### Defect formation energy and maximum shift of a host atom across point defects in crystals that contain tellurium

The following table collects calculated values of the defect formation energy and maximum shift of a host atom for 12 point defects in crystals that contain tellurium. Each value was obtained with r2SCAN+D3(BJ), as implemented in the unnamed plane-wave code.

\begin{tabular}{lrrrr}
\hline
crystal & crystal structure & defect & defect formation energy (eV) & max. shift of a host atom (Å) \\
\hline
In2SnTe & I-42d & In-on-Sn antisite, cell of 32 atoms & 0.671 & 0.05 \\
Mo4TeSe4S3 & Pm & Se vacancy (site 1 of 4), cell of 23 atoms & 2.931 & 0.10 \\
Zr2HfNbTe8 & C2/m & Te-on-Zr antisite, cell of 24 atoms & 4.173 & 0.11 \\
Al4TeSeS2 & P3m1 & S-on-Te antisite, cell of 72 atoms & -1.879 & 0.12 \\
Ta2W2TeS7 & P3m1 & Te-on-S antisite (site 3 of 7), cell of 36 atoms & 1.303 & 0.15 \\
ZnHg2Te3 & C2 & Hg-on-Zn antisite, −2\% biaxial strain in the (100) plane, cell of 24 atoms & 0.533 & 0.20 \\
ReMo3TeS7 & P3m1 & F interstitial, cell of 37 atoms & -2.204 & 0.24 \\
HfTaTeSe3 & Pm & Hf vacancy (next to 3 Se and 3 Te), cell of 23 atoms & 3.927 & 0.33 \\
Hf5Te3Se7 & P3m1 & Te vacancy (site 3 of 3), cell of 44 atoms & 3.058 & 0.34 \\
TeSe & P2 & Cu interstitial, cell of 25 atoms & 0.726 & 0.40 \\
PtTeS & P-3m1 & Pt vacancy (next to 6 Te), cell of 23 atoms & 1.684 & 0.71 \\
CuTe & Pmmn & Te vacancy, cell of 31 atoms & 1.409 & 0.74 \\
\hline
\end{tabular}

The defect formation energy and the maximum shift of a host atom appear to vary independently of each other within this set. The defect formation energy ranges from -2.204 eV for the F interstitial in ReMo3TeS7 to 4.173 eV for the Te-on-Zr antisite in Zr2HfNbTe8. Each defect is neutral. The atoms added or removed are exchanged with the pure elements, and the energies refer to this.